## Table of mean nearest-neighbour distances for crystals of space group R3m

This table gives mean nearest-neighbour distances for 12 crystals of space group R3m. Calculations done in VASP 6.6.1 at the PBEsol level. Mean atomic mass is not a calculated result. It follows from the formula.

| crystal | mean nearest-neighbour distance (Å) | mean atomic mass (u) |
|---|---|---|
| TaSi4C5 | 1.9116 | 35.3 |
| MgRh4O8 | 1.9751 | 43.4 |
| Si3Ge3Sn2C2 | 2.1986 | 56.4 |
| B5Sb4As | 2.2012 | 61.6 |
| Ga3BAs4 | 2.3042 | 65.0 |
| V2NiRuSi2 | 2.3685 | 53.0 |
| BePbSeS | 2.4092 | 81.8 |
| Co2NiCu | 2.4274 | 60.0 |
| Sc2GeTe2Se2 | 2.6693 | 82.2 |
| GaInBi2 | 2.7845 | 150.6 |
| SrLi3AuSb2 | 2.7906 | 78.4 |
| Rb2SeI3Cl3 | 2.8085 | 81.9 |

- The mean nearest-neighbour distance of Rb2SeI3Cl3 is the largest here, 2.8085 Å. That of TaSi4C5 is the smallest, 1.9116 Å.
- Crystals with a higher mean atomic mass mostly have a larger mean nearest-neighbour distance too. Not without exceptions.
- B5Sb4As and V2NiRuSi2 go against this. Mean atomic mass: 61.6 u for B5Sb4As, 53.0 u for V2NiRuSi2. Mean nearest-neighbour distance: 2.2012 Å for B5Sb4As, 2.3685 Å for V2NiRuSi2. So B5Sb4As has the higher mean atomic mass but the smaller mean nearest-neighbour distance.